# Crystals that contain chlorine and their mean nearest-neighbour distance and density

Listed here are 9 crystals that contain chlorine with their mean nearest-neighbour distance and density, each obtained from an r2SCAN+D4 calculation in the unnamed code.

| crystal | structure | mean nearest-neighbour distance (Å) | density (g/cm³) |
|---|---|---|---|
| HgH4C3NCl2 | P-1 | 1.482 | 3.5 |
| AlCl3 | C2/m | 2.323 | 2.5 |
| InCuCl4 | P2/m | 2.514 | 3.9 |
| Cd2PCl | R3m | 2.530 | 4.4 |
| LaClO | P4/nmm | 2.641 | 5.4 |
| CdCl2 | R-3m | 2.641 | 4.0 |
| AgCl | rock salt | 2.757 | 5.7 |
| Bi2SCl2O | P-4m2 | 2.768 | 6.8 |
| AcCl3 | P6_3/m | 3.016 | 4.8 |

For mean nearest-neighbour distance, the range runs from 1.482 Å for HgH4C3NCl2 up to 3.016 Å for AcCl3. Crystals with a higher density mostly have a larger mean nearest-neighbour distance as well, though not in every case. The trend does not hold for AgCl and AcCl3. Although AgCl has the higher density (5.7 g/cm³ against 4.8 g/cm³), its mean nearest-neighbour distance is smaller: 2.757 Å against 3.016 Å.